**Calculated elastic constant C11 and bulk modulus of crystals of space group I-4**

The following table gives elastic constant C11 and bulk modulus for 11 crystals of space group I-4. Each value is a calculated one. The method is SevenNet-l3i5, and the program is SevenNet 0.13.0.

| crystal | C11 (GPa) | bulk modulus (GPa) |
|---|---|---|
| YNbSi2O8 | 352.1 | 209.08 |
| HfSi4C5 | 292.6 | 191.80 |
| Zn2SiGeP4 | 101.8 | 72.54 |
| MgZnSiGeP4 | 97.0 | 70.11 |
| MgBeSi2As4 | 85.2 | 64.55 |
| YGaCu2S4 | 72.8 | 63.43 |
| LiSiBS4 | 70.5 | 42.63 |
| MgCdPb2As4 | 60.6 | 49.25 |
| LiGa2CuSe4 | 60.0 | 44.05 |
| ZnIn2S4 | 44.8 | 33.34 |
| ZnGaInTe4 | 42.1 | 27.79 |

YNbSi2O8 has the highest bulk modulus in the table, 209.08 GPa. ZnGaInTe4 has the lowest, 27.79 GPa. There is a trend between the bulk modulus and the elastic constant C11. Crystals with a higher bulk modulus mostly show a higher elastic constant C11. MgCdPb2As4 and LiSiBS4 break the pattern. The bulk modulus is 49.25 GPa for MgCdPb2As4 and 42.63 GPa for LiSiBS4. The elastic constant C11 is 60.6 GPa for MgCdPb2As4 and 70.5 GPa for LiSiBS4, so that of MgCdPb2As4 is lower. We can split the table in two. The 6 crystals that contain silicon average 108.45 GPa in bulk modulus. The others average 43.57 GPa.